Record of band gap and formation energy for crystals of space group I-4

For 10 crystals of space group I-4, the band gap and formation energy were calculated with r2SCAN using VASP. The results are tabulated below.

\begin{tabular}{lrr}
\hline
crystal & band gap (eV) & formation energy (eV/atom) \\
\hline
ZnSiPbSe4 & 1.3 & -0.524 \\
Hg5Te4Se & 0.0 & -0.201 \\
BeCdSn2P4 & 1.2 & -0.206 \\
Cd5Te4Se & 1.1 & -0.597 \\
AlPS4 & 2.8 & -0.708 \\
MgBeSi2As4 & 1.5 & -0.316 \\
MgCu2GeTe4 & 0.2 & -0.332 \\
Zn2SiSnAs4 & 1.0 & -0.267 \\
Zn5Te4Se & 1.8 & -0.615 \\
Sn9C & 0.0 & 0.241 \\
\hline
\end{tabular}

Crystals with a higher formation energy mostly had a smaller band gap. BeCdSn2P4 and MgCu2GeTe4 were one exception. Although BeCdSn2P4 had the higher formation energy (-0.206 eV/atom, against -0.332 eV/atom for MgCu2GeTe4), its band gap of 1.2 eV was larger than the 0.2 eV of MgCu2GeTe4.

For MgBeSi2As4 and Cd5Te4Se the tendency did not hold either. The formation energy was -0.316 eV/atom for MgBeSi2As4 and -0.597 eV/atom for Cd5Te4Se, so the formation energy of MgBeSi2As4 was higher. The band gap was 1.5 eV for MgBeSi2As4 and 1.1 eV for Cd5Te4Se, so the band gap of MgBeSi2As4 was larger. Of the crystals in the table, Sn9C had the highest formation energy (0.241 eV/atom) and AlPS4 the lowest formation energy (-0.708 eV/atom).